Using CP2K at the PBE+D4 level, we calculated the outward shift of the neighbours, gap between filled and empty levels and maximum shift of a host atom of 6 selenium vacancies. The results are tabulated below.

| crystal | crystal structure | defect | mean outward shift of neighbours (Å) | gap between filled and empty levels (eV) | max. shift of a host atom (Å) |
|---|---|---|---|---|---|
| Se | P3_221 | Se vacancy, cell of 26 atoms | -0.19 | 0.0 | 0.238 |
| LiSbSe2 | R-3m | Se vacancy, cell of 27 atoms | -0.03 | 0.7 | 0.234 |
| Bi3SbSe6 | – | Se vacancy (site 2 of 6), sheet, cell of 19 atoms | -0.06 | 0.5 | 0.114 |
| Cd4Te2SeS | R3m | Se vacancy, cell of 31 atoms | -0.20 | 0.4 | 0.988 |
| Cd3Hg2Te3Se2 | R3m | Se vacancy (next to 1 Cd and 3 Hg), cell of 29 atoms | -0.07 | 0.3 | 1.809 |
| Cd2SeS | P4/mmm | Se vacancy, cell of 31 atoms | 0.02 | 0.0 | 0.089 |

As a rule, though not in every case, the maximum shift of a host atom is smaller where the outward shift of the neighbours is larger. For the Se vacancy in LiSbSe2 and the Se vacancy in Bi3SbSe6 the pattern is reversed: the Se vacancy in LiSbSe2 has the larger outward shift of the neighbours (-0.03 Å vs -0.06 Å) but the larger maximum shift of a host atom (0.234 Å vs 0.114 Å). At 0.02 Å, the outward shift of the neighbours of the Se vacancy in Cd2SeS is the largest in the set. At the other end, the Se vacancy in Cd4Te2SeS has an outward shift of the neighbours of -0.20 Å.